## Band gap and maximum atomic spin moment in crystals of three elements from calculations

The table below gives the band gap and maximum atomic spin moment for 6 crystals of three elements. All numbers come from optB86b-vdW+U calculations run in VASP 6.6.1. Before these calculations, all structures were relaxed with r2SCAN.

```
crystal          band gap (eV)  max. spin moment of an atom (μB)
CoPtH6 (R-3)               0.0                              2.10
CoPtBr6 (R-3)              0.9                              2.54
CoPtCl6 (R-3)              1.3                              2.60
CoPtF6 (R-3)               2.0                              2.77
Li2MnN2 (P-3m1)            0.8                              3.29
TiMnO3 (R3c)               2.5                              4.61
```

The columns for maximum atomic spin moment and band gap show a trend. The band gap mostly increases as the maximum atomic spin moment increases. One exception can be seen when Li2MnN2 is compared with CoPtCl6. Li2MnN2 has the larger maximum atomic spin moment, 3.29 μB against 2.60 μB. But its band gap is smaller, 0.8 eV against 1.3 eV.